Crystals that contain palladium: minimum optical phonon frequency and net spin moment per atom

Using PBEsol in GPAW, we calculated the minimum optical phonon frequency and net spin moment per atom of 11 crystals that contain palladium, and the results are listed below.

```
crystal	structure	min. optical phonon at Γ (cm⁻¹)	net moment per atom (μB)
FePd	P4/mmm	175.97	1.62
Fe3Pd	Cu3Au type	153.81	2.09
Co2PdGe	Heusler	151.28	0.62
VPd3	Cu3Au type	142.89	0.30
AgPd2Ru	Heusler	139.07	0.65
FePd3	Cu3Au type	136.31	1.08
NiPd	P4/nmm	118.89	0.49
Co5Pd	P4/mmm	107.50	1.43
Co2Pd	CdI2 type	99.70	1.25
FePd	NiAs type	72.88	1.59
NiPd	P-3m1	68.49	0.50
```

Of all entries, FePd (P4/mmm) has the highest minimum optical phonon frequency at 175.97 cm⁻¹, and NiPd (P-3m1) has the lowest minimum optical phonon frequency at 68.49 cm⁻¹. Knowing the net spin moment per atom of a crystal in this set tells you little about its minimum optical phonon frequency. FePd (P4/mmm) and FePd (NiAs type) have nearly the same net spin moment per atom (1.62 μB and 1.59 μB), but their minimum optical phonon frequency differs clearly: 175.97 cm⁻¹ against 72.88 cm⁻¹.